### Crystals of two elements: calculated minimum optical phonon frequency, density, maximum zone-centre phonon frequency without LO shift and shear modulus

This table lists 8 crystals of two elements together with their minimum optical phonon frequency, density, maximum zone-centre phonon frequency without LO shift and shear modulus, each computed with PET-OMat-S as implemented in UPET.

```json
[
  {"crystal": "Co3W", "structure": "Cu3Au type", "min. optical phonon at Γ (cm⁻¹)": 143.9, "density (g/cm³)": 12.94, "max. phonon at Γ, no LO shift (cm⁻¹)": 252.17, "shear modulus (GPa)": 128.36},
  {"crystal": "Si5Sn", "structure": "I-4m2", "min. optical phonon at Γ (cm⁻¹)": 86.9, "density (g/cm³)": 3.17, "max. phonon at Γ, no LO shift (cm⁻¹)": 470.34, "shear modulus (GPa)": 46.96},
  {"crystal": "NbH2", "structure": "fluorite", "min. optical phonon at Γ (cm⁻¹)": 1083.6, "density (g/cm³)": 6.57, "max. phonon at Γ, no LO shift (cm⁻¹)": 1284.04, "shear modulus (GPa)": 74.37},
  {"crystal": "NiF2", "structure": "rutile", "min. optical phonon at Γ (cm⁻¹)": 88.5, "density (g/cm³)": 4.65, "max. phonon at Γ, no LO shift (cm⁻¹)": 506.73, "shear modulus (GPa)": 45.59},
  {"crystal": "WMo7", "structure": "P2/m", "min. optical phonon at Γ (cm⁻¹)": 102.6, "density (g/cm³)": 11.21, "max. phonon at Γ, no LO shift (cm⁻¹)": 254.35, "shear modulus (GPa)": 114.97},
  {"crystal": "Mn3Co", "structure": "P4/mmm", "min. optical phonon at Γ (cm⁻¹)": 53.4, "density (g/cm³)": 7.80, "max. phonon at Γ, no LO shift (cm⁻¹)": 283.36, "shear modulus (GPa)": 60.86},
  {"crystal": "W6Mo", "structure": "C2/m", "min. optical phonon at Γ (cm⁻¹)": 97.8, "density (g/cm³)": 17.65, "max. phonon at Γ, no LO shift (cm⁻¹)": 231.23, "shear modulus (GPa)": 139.20},
  {"crystal": "WMo3", "structure": "Cmme", "min. optical phonon at Γ (cm⁻¹)": 52.0, "density (g/cm³)": 12.32, "max. phonon at Γ, no LO shift (cm⁻¹)": 248.95, "shear modulus (GPa)": 118.29}
]
```

The highest density in the table belongs to W6Mo (17.65 g/cm³), and the lowest to Si5Sn (3.17 g/cm³). A higher density is, for the most part, accompanied by a higher shear modulus. Comparing NiF2 with Si5Sn illustrates a departure from the trend. With a density of 4.65 g/cm³ against 3.17 g/cm³, NiF2 might be expected to follow the pattern, yet its shear modulus of 45.59 GPa is lower than the 46.96 GPa found for Si5Sn. A mean density of 13.53 g/cm³ is obtained for the 4 crystals that contain tungsten, as opposed to 5.55 g/cm³ for the rest of the set.